For 9 crystals that contain tellurium, I calculated the minimum direct gaps with LDA (VWN) in FLEUR, and the results are in the table below. Relaxation of the structures was done earlier, with rVV10. The mean atomic mass in the table is not a calculated result. It follows directly from the formula.

| crystal | structure | minimum direct gap (eV) | mean atomic mass (u) |
|---|---|---|---|
| HgPbTe2 | P3m1 | 0.362 | 166 |
| WTe2 | P6_3/mmc | 0.890 | 146 |
| GeBi2Te4 | R-3m | 0.480 | 143 |
| PbBi2Te2S2 | R-3m | 0.253 | 135 |
| GeSb2Te4 | R-3m | 0.233 | 118 |
| Ge2Sb2Te5 | P-3m1 | 0.328 | 114 |
| GeTe | Pnma | 0.679 | 100 |
| PbAs2Te2S2 | R-3m | 0.316 | 97 |
| Sn4TeSeS2 | Pm | 0.784 | 93 |

I can't see any clear relation between the minimum direct gap and the mean atomic mass in this table. Of all the crystals here, WTe2 has the largest minimum direct gap (0.890 eV) and GeSb2Te4 the smallest (0.233 eV).